Results for films that contain tantalum: mean nearest-neighbour distance and surface energy

The table lists 7 films that contain tantalum with their mean nearest-neighbour distance and surface energy, all calculated with PET-OMat-S in UPET.

```json
[
  {"crystal": "Ta5Nb(100)", "crystal structure": "P2/m", "film": "5.7 Å", "mean nearest-neighbour distance (Å)": 2.712, "surface energy (J/m²)": 2.569},
  {"crystal": "TaWSi3Ge(010)", "crystal structure": "Amm2", "film": "6.9 Å", "mean nearest-neighbour distance (Å)": 2.618, "surface energy (J/m²)": 1.823},
  {"crystal": "TaAs(110)", "crystal structure": "I4_1md", "film": "7.3 Å", "mean nearest-neighbour distance (Å)": 2.569, "surface energy (J/m²)": 1.872},
  {"crystal": "Ta2Ni3(100)", "crystal structure": "P4/nmm", "film": "4.7 Å", "mean nearest-neighbour distance (Å)": 2.523, "surface energy (J/m²)": 2.834},
  {"crystal": "TaCr2(10-10)", "crystal structure": "P6_3/mmc", "film": "8.4 Å", "mean nearest-neighbour distance (Å)": 2.486, "surface energy (J/m²)": 3.108},
  {"crystal": "Ta3Nb2C5(010)", "crystal structure": "Immm", "film": "8.9 Å", "mean nearest-neighbour distance (Å)": 2.162, "surface energy (J/m²)": 1.149},
  {"crystal": "TaNbCN(11-20)", "crystal structure": "R3m", "film": "7.9 Å", "mean nearest-neighbour distance (Å)": 2.130, "surface energy (J/m²)": 2.522}
]
```

The mean nearest-neighbour distance is largest for Ta5Nb(100) (2.712 Å) and smallest for TaNbCN(11-20) (2.130 Å). In this table the surface energy and the mean nearest-neighbour distance show no clear relation. A similar surface energy does not mean a similar mean nearest-neighbour distance: Ta5Nb(100) and TaNbCN(11-20) have surface energies of 2.569 J/m² and 2.522 J/m² but mean nearest-neighbour distances of 2.712 Å and 2.130 Å.